**Calculated density of states near the Fermi level and work function of films that contain titanium**

The following table contains calculated values of the density of states near the Fermi level and work function for 17 films that contain titanium. The calculations were performed in SIESTA 5.4.2 with AM05. Prior to these calculations, all structures were relaxed with PBE.

```
crystal          crystal structure                     film  DOS within 0.2 eV of the Fermi level (states/eV per atom)  work function (eV)
Ti2CN(10-10)                 P-3m1                    7.8 Å                                                        0.6                2.36
TiN(001)                 rock salt                   17.0 Å                                                        0.4                2.84
ZrTiSi2(100)                Pmn2_1                    7.5 Å                                                        0.6                3.47
Ti4Si3Sn(001)                    –  10 Å, Sn at the surface                                                        0.6                3.68
TiTaB2(10-10)                 R-3m                    5.6 Å                                                        0.5                3.74
TiSi(001)                     Pnma                    7.5 Å                                                        1.1                3.76
TiSiGe(110)                   F222                    8.5 Å                                                        0.6                3.76
Ti3Sn(0001)               P6_3/mmc                    4.8 Å                                                        2.0                3.84
Ti4AlSi3(001)                    –  10 Å, Al at the surface                                                        0.8                3.90
Ti3Al10Ru2(100)                  –  11 Å, Ru at the surface                                                        0.7                4.05
Ti3Al10Ag2(100)                  –  11 Å, Ag at the surface                                                        0.6                4.11
Ti2SiC(100)                 P2_1/m                    4.7 Å                                                        0.5                4.19
TiAl4(100)                       –  11 Å, Al at the surface                                                        0.6                4.20
TiTa2W2Mo(010)                   –  14 Å, Ti at the surface                                                        1.1                4.23
Ti3Al10Ga2(100)                  –  11 Å, Ga at the surface                                                        0.6                4.24
TiSnTe4(110)                  Imma                   11.4 Å                                                        0.5                4.63
TiVO4(100)                    Cmmm                    9.8 Å                                                        0.4                5.82
```

The largest work function in the table belongs to TiVO4(100) (5.82 eV). The smallest belongs to Ti2CN(10-10) (2.36 eV). No clear relation between density of states near the Fermi level and work function is apparent in this table.